For 8 crystals of space group Imm2, the table gives the formation energy, maximum atomic spin moment and volume per atom, as calculated with PBE in VASP. No calculation is needed for the mean atomic mass, which follows from the formula.

\begin{tabular}{lrrrr}
\hline
crystal & formation energy (eV/atom) & max. spin moment of an atom (μB) & mean atomic mass (u) & volume per atom (Å³) \\
\hline
CoNi2Cu4 & 0.08 & 1.6 & 61.50 & 11.48 \\
YCr5Fe7 & 0.02 & 2.0 & 56.91 & 12.47 \\
LuTiFe11 & -0.09 & 2.5 & 64.39 & 12.80 \\
Ta6Cr3Co3C2 & -0.34 & 0.0 & 103.04 & 13.23 \\
Ta6Cr3Fe3C2 & -0.32 & 1.4 & 102.37 & 13.31 \\
ZrAl5Ni2Cu5 & -0.36 & 0.0 & 50.87 & 13.70 \\
Ta6V3Fe3C2 & -0.33 & 1.8 & 102.15 & 13.73 \\
NaNi3SiGe & -0.32 & 0.0 & 49.96 & 14.33 \\
\hline
\end{tabular}

The largest volume per atom belongs to NaNi3SiGe, at 14.33 Å³. The smallest belongs to CoNi2Cu4, at 11.48 Å³. Crystals with a higher formation energy mostly have a smaller volume per atom. NaNi3SiGe and Ta6Cr3Co3C2 go against this. NaNi3SiGe has the higher formation energy (−0.32 eV/atom against −0.34 eV/atom), yet its volume per atom is larger: 14.33 Å³ against 13.23 Å³.